**Summary of mean nearest-neighbour distance and band gap for crystals of space group Fm-3m that contain indium**

For 7 crystals of space group Fm-3m that contain indium, the mean nearest-neighbour distance and band gap were calculated with WC, using SIESTA. The results are given in the table below.

```
crystal	mean nearest-neighbour distance (Å)	band gap (eV)
Rb2KInF6	2.3620	5.387
Cs2LiInCl6	2.7687	2.586
InF3	2.3462	0.329
Ca3In	3.4277	0.000
Cs2InAgBr6	2.9474	0.000
In3Au	3.1026	0.000
InAu3	2.8748	0.000
```

In most cases, a larger band gap goes together with a smaller mean nearest-neighbour distance. Compare Rb2KInF6 and InF3: the band gap is larger for Rb2KInF6 (5.387 eV as opposed to 0.329 eV), yet the mean nearest-neighbour distance of Rb2KInF6 is larger, at 2.3620 Å against 2.3462 Å. The largest mean nearest-neighbour distance in the table belongs to Ca3In (3.4277 Å), and the smallest belongs to InF3 (2.3462 Å).

Band gaps calculated with WC are usually smaller than measured ones.